**Distance to the site's neighbours and change in volume per atom of point defects in crystals that contain arsenic**

The table below lists the distance to the site's neighbours and change in volume per atom of 8 point defects in crystals that contain arsenic, all calculated with PET-MAD-S 1.6 in UPET 0.3.1.

| crystal | crystal structure | defect | mean distance to neighbours (Å) | change in volume (%) |
|---|---|---|---|---|
| GaAl3As4 | C2/m | 6.25% Se, −1.2% biaxial strain in the (11-20) plane | 2.74 | −0.04 |
| GaCoCuAs | Pmn2_1 | Sn-doped, cell of 32 atoms | 2.69 | 1.75 |
| GaInSbAs | R3m | Mg-doped, cell of 28 atoms | 2.67 | −1.08 |
| Li2Ga2InAs | P3m1 | Si-doped, cell of 36 atoms | 2.66 | 0.06 |
| WMoAs2P2 | Cm | 12.5% Te | 2.66 | 2.12 |
| Al2InAs3 | Imm2 | 6.67% Se | 2.62 | 0.49 |
| Ga2InAs3 | Cm | S-doped, +0.8% biaxial strain in the (10-10) plane, cell of 24 atoms | 2.57 | 0.29 |
| Ga3BiAs2 | Cm | 12.5% Ge | 2.42 | −0.30 |

Of all the crystals here, Ga3BiAs2 with 12.5% Ge has the smallest distance to the site's neighbours, 2.42 Å, and GaAl3As4 with 6.25% Se the largest, 2.74 Å. There is no clear trend linking distance to the site's neighbours to change in volume per atom among these crystals.